Computed values of maximum shift of a host atom and defect formation energy for point defects in crystals that contain lanthanum

For 19 point defects in crystals that contain lanthanum, the maximum shift of a host atom and defect formation energy were calculated with MACE-MPA-0, using MACE, and are given below.

<table>
<tr><th>crystal</th><th>crystal structure</th><th>defect</th><th>max. shift of a host atom (Å)</th><th>defect formation energy (eV)</th></tr>
<tr><td>LaCe2O3</td><td>P-3m1</td><td>La interstitial, cell of 25 atoms</td><td>2.0</td><td>6.98</td></tr>
<tr><td>CsLaS2</td><td>R-3m</td><td>Cs vacancy, +2% biaxial strain in the (0001) plane, cell of 27 atoms</td><td>0.2</td><td>2.37</td></tr>
<tr><td>LaCoSi</td><td>P4/nmm</td><td>H interstitial, cell of 25 atoms</td><td>0.1</td><td>−1.01</td></tr>
<tr><td>LaYP2O8</td><td>I-4m2</td><td>O vacancy (site 1 of 2), cell of 35 atoms</td><td>0.2</td><td>5.14</td></tr>
<tr><td>Ba2LaTaO6</td><td>C2/m</td><td>Ta interstitial, cell of 31 atoms</td><td>0.6</td><td>7.19</td></tr>
<tr><td>LaFeSi</td><td>P4/nmm</td><td>Fe interstitial, cell of 25 atoms</td><td>0.2</td><td>1.63</td></tr>
<tr><td>LaCeH4</td><td>R-3m</td><td>Ce-on-La antisite, cell of 24 atoms</td><td>0.0</td><td>0.37</td></tr>
<tr><td>La2SO2</td><td>C2/m</td><td>O vacancy, +1.2% biaxial strain in the (10-10) plane, cell of 29 atoms</td><td>0.2</td><td>6.28</td></tr>
<tr><td>La3Al3N2O6</td><td>Cm</td><td>Al vacancy (4-fold site), cell of 27 atoms</td><td>0.9</td><td>6.54</td></tr>
<tr><td>LaAs</td><td>rock salt</td><td>As vacancy, cell of 53 atoms</td><td>0.2</td><td>2.67</td></tr>
<tr><td>LaPtBi</td><td>half-Heusler</td><td>H interstitial, cell of 25 atoms</td><td>0.1</td><td>0.45</td></tr>
<tr><td>La3Pd4</td><td>R-3</td><td>O interstitial, cell of 29 atoms</td><td>0.4</td><td>−3.61</td></tr>
<tr><td>NaLaNi4Si2</td><td>P-6m2</td><td>La interstitial, cell of 33 atoms</td><td>4.0</td><td>−2.23</td></tr>
<tr><td>CaLaCu4Ge4</td><td>C2/m</td><td>La interstitial, cell of 31 atoms</td><td>4.3</td><td>1.58</td></tr>
<tr><td>LaHg2</td><td>P6/mmm</td><td>O interstitial, −1% biaxial strain in the (0001) plane, cell of 37 atoms</td><td>0.8</td><td>−3.86</td></tr>
<tr><td>LaCeSb2Te2</td><td>P4mm</td><td>La-on-Ce antisite, cell of 24 atoms</td><td>0.1</td><td>−0.39</td></tr>
<tr><td>LaAlGe</td><td>I4_1md</td><td>Al-on-Ge antisite, cell of 30 atoms</td><td>0.0</td><td>0.61</td></tr>
<tr><td>La5YO9</td><td>R3</td><td>O vacancy (site 5 of 5), cell of 29 atoms</td><td>0.2</td><td>5.85</td></tr>
<tr><td>LaCl3</td><td>P6_3/m</td><td>Cl vacancy, cell of 23 atoms</td><td>0.3</td><td>−0.30</td></tr>
</table>

The calculated defect formation energy was highest for the Ta interstitial in Ba2LaTaO6 (7.19 eV) and lowest for the O interstitial in LaHg2 (−3.86 eV). Within this table, no clear connection was found between the maximum shift of a host atom of a crystal and its defect formation energy. Defect energies were for neutral defects, with atoms exchanged with the pure elements.